## Crystals that contain germanium and their calculated mean nearest-neighbour distances

This table gives the mean nearest-neighbour distances of 12 crystals that contain germanium, as obtained from WC calculations carried out in GPAW 26.7.0. No calculation is needed for the mean atomic mass, which follows from the formula.

| crystal | structure | mean atomic mass (u) | mean nearest-neighbour distance (Å) |
|---|---|---|---|
| HfNiGe | half-Heusler | 103.3 | 2.513 |
| GeSn | P3m1 | 95.7 | 2.609 |
| Ge3Sn | Fm-3m | 84.1 | 2.978 |
| LaCo2Ge2 | I4/mmm | 80.4 | 2.502 |
| TiMoGe2 | P-6m2 | 72.3 | 2.627 |
| TiNbGe4 | F222 | 71.9 | 2.626 |
| BaGe2PbO6 | Fm-3m | 58.6 | 2.103 |
| Fe4Co2SiGe | P-4m2 | 55.2 | 2.420 |
| Ni2SiGe | P2_1/m | 54.5 | 2.295 |
| ZnGeP2 | I-42d | 50.0 | 2.341 |
| GeO2 | P4_12_12 | 34.9 | 1.768 |
| MgGeN2 | P3m1 | 31.2 | 1.884 |

The mean nearest-neighbour distance is largest for Ge3Sn (2.978 Å) and smallest for GeO2 (1.768 Å). In most cases, a larger mean nearest-neighbour distance goes together with a higher mean atomic mass. The trend does not hold for TiMoGe2 and HfNiGe. Although TiMoGe2 has the larger mean nearest-neighbour distance of the two (2.627 Å against 2.513 Å), its mean atomic mass is lower than that of HfNiGe (72.3 u against 103.3 u).